Calculated lattice parameter a and density for crystals of space group P4/mcc

Calculations with PET-MAD-S 1.6 in UPET 0.3.1 gave the lattice parameter a and density for 6 crystals of space group P4/mcc, which are tabulated below. The mean atomic mass in the table was obtained directly from the formula and not from the calculations.

```
crystal,mean atomic mass (u),a (Å),density (g/cm³)
Hf4AlGa,135.11,6.7498,11.287
TaTe4,138.27,6.6264,7.580
TaSe4,99.37,5.9648,7.186
NbTe4,120.66,6.6358,6.595
Sr2MgWO6,47.94,5.5862,6.366
NbSe4,81.76,5.9682,5.894
```

Crystals with a larger lattice parameter a mostly showed a higher mean atomic mass as well. The tendency did not hold for Hf4AlGa compared with TaTe4: with a larger lattice parameter a (6.7498 Å against 6.6264 Å), Hf4AlGa had a lower mean atomic mass, 135.11 u against 138.27 u.